Lattice parameter c and volume per atom across a set of crystals of space group I4_1/a

In this section we turn to 6 crystals of space group I4_1/a, whose lattice parameter c and volume per atom were calculated with rigid-ion Morse using LAMMPS 22 Jul 2025 and are set out in the table below. The column of mean atomic masses is derived from the formulae and does not depend on the calculations.

| crystal | c (Å) | volume per atom (Å³) | mean atomic mass (u) |
|---|---|---|---|
| GeSnO4 | 11.05 | 10.884 | 43 |
| SnSiO4 | 10.87 | 10.147 | 35 |
| ZrTiO4 | 10.49 | 10.957 | 34 |
| ZrGeO4 | 10.43 | 10.536 | 38 |
| ZrSnO4 | 10.39 | 11.276 | 46 |
| ZrSiO4 | 10.37 | 9.935 | 31 |

The mean atomic mass broadly follows the volume per atom, so that crystals whose volume per atom is larger tend to have a mean atomic mass that is higher too. A departure from this tendency is seen for ZrTiO4 and ZrGeO4. Of the two, ZrTiO4 has the larger volume per atom, 10.957 Å³ compared with 10.536 Å³, whereas its mean atomic mass, 34 u, is lower than the 38 u of ZrGeO4. The volume per atom increases throughout the series ZrSiO4 9.935 Å³, ZrGeO4 10.536 Å³, ZrSnO4 11.276 Å³, in which one element descends its group of the periodic table.